This table covers 15 point defects in crystals that contain antimony. For each one it gives the distance to the site's neighbours and change in volume per atom. We calculated these with PBEsol, using VASP.

```
crystal	crystal structure	defect	mean distance to neighbours (Å)	change in volume (%)
Ag3Sb	Pmmn	16.7% Pb	3.296	13.17
AlGa2Sb3	Pm	Pb-doped, cell of 24 atoms	2.902	3.45
Al4Sb3As	I-42m	6.25% Pb	2.894	2.06
AlIn2SbAs2	P3m1	Mg-doped, cell of 24 atoms	2.712	0.87
GeSnSb2Te3Se2	Cm	25% Pb	3.065	0.73
B3SbAs2	P3m1	Se-doped, cell of 24 atoms	2.175	0.49
AlGaIn2Sb4	P-4m2	12.5% Sn	2.727	0.03
AlGa3Sb2As2	Pmm2	12.5% Ge	2.446	0.02
GaIn2Sb3	Pm	Sn-doped, cell of 24 atoms	2.736	-0.18
Al4B2Sb3As3	P3m1	Sn-doped, cell of 36 atoms	2.571	-0.40
In5SbAs4	R3m	20% Mg	2.626	-1.17
Al4SbAsP2	Pmm2	S-doped, cell of 32 atoms	2.445	-1.20
NbFeSb	half-Heusler	Se-doped, cell of 24 atoms	2.470	-1.32
AuSbTe2	R3m	Ni-doped, cell of 28 atoms	2.555	-1.63
SrCuSb	P6_3/mmc	S-doped, cell of 24 atoms	2.438	-2.12
```

The largest distance to the site's neighbours belongs to Ag3Sb with 16.7% Pb, with 3.296 Å. The smallest distance to the site's neighbours belongs to Se-doped B3SbAs2, with 2.175 Å. In most cases, a larger distance to the site's neighbours goes with a larger change in volume per atom. There may be exceptions. In5SbAs4 with 20% Mg and Se-doped B3SbAs2 go against this trend. The distance to the site's neighbours of In5SbAs4 with 20% Mg is larger (2.626 Å against 2.175 Å). But its change in volume per atom is smaller (-1.17 % against 0.49 %).